# Calculated longitudinal speed of sound and density for crystals that contain germanium

For 7 crystals that contain germanium, the longitudinal speed of sound and density were computed at the r2SCAN level in VASP 6.6.1 and are listed here.

```
crystal           longitudinal speed of sound (km/s)  density (g/cm³)
Si3GeC4 (P-43m)                                 10.9             3.96
Si7Ge (P-4m2)                                    8.2             2.74
SiGe (wurtzite)                                  6.6             3.91
Be2SiGeAs4 (I-4)                                 6.0             4.48
CuGePF (P4/mmm)                                  5.5             5.29
CoGe2 (fluorite)                                 5.0             7.74
PtGe2 (Pnnm)                                     4.4            10.64
```

As a tendency, a higher density went with a lower longitudinal speed of sound in this table. An exception to this was found in Si3GeC4 compared with Si7Ge: 3.96 g/cm³ against 2.74 g/cm³ for the density, which is higher for Si3GeC4, but 10.9 km/s against 8.2 km/s for the longitudinal speed of sound, which is higher for Si3GeC4. Si3GeC4 and SiGe were close in density, at 3.96 g/cm³ and 3.91 g/cm³, yet far apart in longitudinal speed of sound, at 10.9 km/s and 6.6 km/s.